Films with (110) faces: density of states near the Fermi level and net spin moment per atom

Calculated values of density of states near the Fermi level and net spin moment per atom are tabulated for 16 films with (110) faces. The method is r2SCAN and the unnamed program. The geometries used here come from relaxations with PBE.

```
crystal        crystal structure                     film  DOS within 0.2 eV of the Fermi level (states/eV per atom)  net moment per atom (μB)
Al2CoCu(110)              P4/mmm                   10.2 Å                                                        0.3                      0.17
Al2CoNi(110)                   –  10 Å, Al at the surface                                                        0.4                      0.17
FeCo(110)                      –   8 Å, Fe at the surface                                                        0.4                      2.37
SrEuO2(110)               P4/mmm                    7.7 Å                                                        0.5                      1.75
Fe4Co(110)                  I4/m                   13.5 Å                                                        0.5                      2.61
FeCo3B2(110)                Fmm2                    5.5 Å                                                        0.6                      1.12
MnCo2Pd(110)                P4mm                    7.8 Å                                                        0.6                      2.06
FeHgPt2(110)              P4/mmm                    6.1 Å                                                        0.6                      0.99
GdScSi2(110)                Amm2                    8.4 Å                                                        0.6                      1.87
CoAu(110)                 P4/mmm                    5.9 Å                                                        0.7                      1.04
CrCo2Si(110)             Heusler                    8.0 Å                                                        0.7                      1.01
CuAuPtRu(110)               Pmm2                    9.0 Å                                                        0.8                      0.40
ScTaFeCo(110)               P4mm                    4.3 Å                                                        0.8                      0.36
Ni2PdPt(110)                Pmmm                    8.7 Å                                                        0.9                      0.67
CoPt(110)                 P4/mmm                    5.7 Å                                                        0.9                      1.30
Co(110)                      fcc                    6.2 Å                                                        1.0                      1.86
```

The density of states near the Fermi level and the net spin moment per atom appear unrelated for these crystals.